# Results for crystals that contain iodine: density and effective electron mass

Calculations with PBE in VASP gave the density and effective electron mass of the 10 crystals that contain iodine listed here.

| crystal | density (g/cm³) | electron mass (mₑ) |
|---|---|---|
| Bi4PIO4 (C2/m) | 8.536 | 0.16 |
| Cu2IBr (Pmc2_1) | 5.372 | 0.15 |
| ZnTl2I2Cl2 (P2_1) | 5.036 | 0.71 |
| Ba3SrI4O2 (Cm) | 4.711 | 0.59 |
| CsPbI3 (P4/mbm) | 4.710 | 0.20 |
| CsGeI3 (P4/mbm) | 4.495 | 0.11 |
| CsSnI3 (P4/mbm) | 4.287 | 0.12 |
| Cs2NaBiI6 (Fm-3m) | 4.263 | 0.33 |
| Cs3IO (P6_3/mmc) | 4.084 | 0.34 |
| K2SnPbICl5 (Pmmm) | 3.037 | 0.26 |

In these results, effective electron mass and density did not appear to be related in any clear way.